Mean nearest-neighbour distance, electron affinity, minimum direct gap and ionisation energy: values for films that contain tin

The table below gives the mean nearest-neighbour distance, electron affinity, minimum direct gap and ionisation energy of 14 films that contain tin, all calculated with r2SCAN in VASP.

| crystal | crystal structure | film | mean nearest-neighbour distance (Å) | electron affinity (eV) | minimum direct gap (eV) | ionisation energy (eV) |
|---|---|---|---|---|---|---|
| ZnSi2SnO6(001) | C2/c | 5.1 Å | 1.6861 | 2.57 | 4.53 | 7.1 |
| Cs2SnCl6(110) | Fm-3m | 3.7 Å | 2.6851 | 3.61 | 3.68 | 7.3 |
| Sr2TiSnO6(100) | I4/m | 8.4 Å | 2.0432 | 3.53 | 2.94 | 6.5 |
| HfSnO4(100) | C2/m | 15.8 Å | 2.0459 | 3.72 | 2.71 | 6.2 |
| BaSnS2(010) | P2_1/c | 6.0 Å | 2.6788 | 1.62 | 2.49 | 4.1 |
| CdSnP2(110) | I-42d | 4.2 Å | 2.4536 | 4.16 | 1.65 | 5.8 |
| HfSnS4(110) | Imma | 10.4 Å | 2.4470 | 5.03 | 1.44 | 6.5 |
| Mg2Sn(111) | antifluorite | 11.7 Å | 2.8782 | 2.97 | 1.41 | 3.5 |
| Ge2SnTe2Se(11-20) | P3m1 | 4.2 Å | 2.7029 | 3.91 | 1.28 | 5.0 |
| Sn3TeSeS(11-20) | P3m1 | 8.5 Å | 2.7324 | 3.68 | 1.23 | 4.7 |
| GeSn2Te2Se(11-20) | P3m1 | 6.4 Å | 2.7115 | 4.17 | 1.04 | 4.9 |
| Sn2Pb3Se4S(11-20) | R3m | 6.4 Å | 2.6899 | 3.86 | 0.76 | 4.5 |
| SnPb2Te2Se(100) | Imm2 | 8.9 Å | 2.9072 | 3.77 | 0.74 | 4.5 |
| Sn4PbTe4Se(100) | I4/mmm | 8.8 Å | 2.9479 | 3.93 | 0.69 | 4.6 |

No crystal in the table exceeds the minimum direct gap of ZnSi2SnO6(001), which is 4.53 eV, and none falls below that of Sn4PbTe4Se(100), which is 0.69 eV. There is a general tendency for the minimum direct gap to be smaller in crystals with a larger mean nearest-neighbour distance. The tendency does not hold for Mg2Sn(111) and Sn2Pb3Se4S(11-20). With a mean nearest-neighbour distance of 2.8782 Å, Mg2Sn(111) exceeds Sn2Pb3Se4S(11-20) (2.6899 Å), while its minimum direct gap of 1.41 eV is larger than the 0.76 eV of Sn2Pb3Se4S(11-20). Cs2SnCl6(110) and HfSnS4(110) also depart from the tendency: Cs2SnCl6(110) has the larger mean nearest-neighbour distance (2.6851 Å against 2.4470 Å), yet its minimum direct gap of 3.68 eV is larger than the 1.44 eV of HfSnS4(110). Averaged over the 3 crystals that contain oxygen, the minimum direct gap is 3.39 eV. The remaining crystals average 1.49 eV.